This table contains 11 crystals with the wurtzite structure and their elastic constant C13, lattice parameter c and band gap, each calculated with PBEsol in Quantum ESPRESSO 7.5.

```
crystal  C13 (GPa)  c (Å)  band gap (eV)
LiF          42.27   4.81           7.59
MgO          97.64   5.02           3.38
BeS          39.67   5.62           3.44
BeSe         32.59   5.96           3.08
WN          253.26   6.41           0.00
CuBr         44.15   6.49           0.45
LiBr         16.19   6.62           4.83
MgSe         35.55   6.78           2.53
HgS          43.86   6.79           0.00
HgSe         36.44   7.09           0.00
GaSb         22.88   7.10           0.00
```

Crystals with a larger band gap tend to have a smaller lattice parameter c. The tendency does not hold for LiBr and BeSe. The band gap of LiBr is larger, 4.83 eV against 3.08 eV, but its lattice parameter c, 6.62 Å, is larger than that of BeSe, 5.96 Å. One more deviation occurs between MgSe and WN. Despite the larger band gap of MgSe (2.53 eV, compared with 0.00 eV for WN), its lattice parameter c is larger: 6.78 Å against 6.41 Å.